This table gives 13 films that contain silicon with their surface energy relative to the bulk and H2 and band gap, calculated in GPAW with PBE.

```
crystal,crystal structure,film,surface energy against bulk and H2 (J/m²),band gap (eV)
Si3Sn(100),Pmma,"8.0 Å, H-capped",0.104,0.68
Si3Ge(100),P2/m,"19.2 Å, H-capped",0.191,0.73
Si3Ge2Sn(100),Imm2,"8.1 Å, H-capped",0.216,0.89
SiSn(100),Pmma,"8.6 Å, H-capped",0.227,0.00
SiGe2(100),C2/m,"6.0 Å, H-capped",0.247,1.48
Si4Ge(100),C2/m,"11.3 Å, H-capped",0.263,1.14
Si2Ge3Sn(100),I-4m2,"6.1 Å, H-capped",0.266,1.03
SiGe(0001),R-3m,"12.9 Å, H-capped",0.280,1.00
SiGe5(11-20),P3m1,"4.0 Å, H-capped",0.283,1.88
Si2Sn(010),Imm2,"6.2 Å, H-capped",0.287,1.10
SiGe3(11-20),P3m1,"8.0 Å, H-capped",0.290,1.40
Si2Ge(001),C2/m,"22.5 Å, H-capped",0.369,0.54
SiGe4(100),C2/m,"11.6 Å, H-capped",0.416,0.87
```

In this set, surface energy relative to the bulk and H2 does not follow band gap in any clear way. Surface energy relative to the bulk and H2 is highest for SiGe4(100) (0.416 J/m²) and lowest for Si3Sn(100) (0.104 J/m²).